Each of the 11 crystals of space group P3m1 in this table has its Poisson's ratio and c-axis lattice thermal conductivity at 300 K given, calculated with PET-OMAD-S in UPET. Calculations of this kind do not show whether all of these crystals can be made, and some of them exist only on paper.

```
crystal      Poisson's ratio  c-axis lattice thermal conductivity at 300 K (W/(m K))
Al3Sb2As                0.27                                                      24
AlIn3P4                 0.30                                                      23
GaB2Sb3                 0.28                                                      15
MgZn2S3                 0.33                                                      14
Ga2In4As3P3             0.29                                                      11
MgZn2Te3                0.32                                                      10
Ga6Sb2AsP3              0.27                                                       9
CdZnS2                  0.34                                                       6
Zn2Cd2TeS3              0.35                                                       2
CdHgS2                  0.38                                                       2
HgCdTe2                 0.37                                                       1
```

Crystals with a higher Poisson's ratio mostly have a lower c-axis lattice thermal conductivity at 300 K. AlIn3P4 and Ga6Sb2AsP3 go against this. AlIn3P4 has the higher Poisson's ratio, 0.30 to 0.27, while its c-axis lattice thermal conductivity at 300 K of 23 W/(m K) is higher than the 9 W/(m K) of Ga6Sb2AsP3. Of the crystals here, 4 contain cadmium. The c-axis lattice thermal conductivity at 300 K averages 3 W/(m K) among them and 15 W/(m K) among the rest.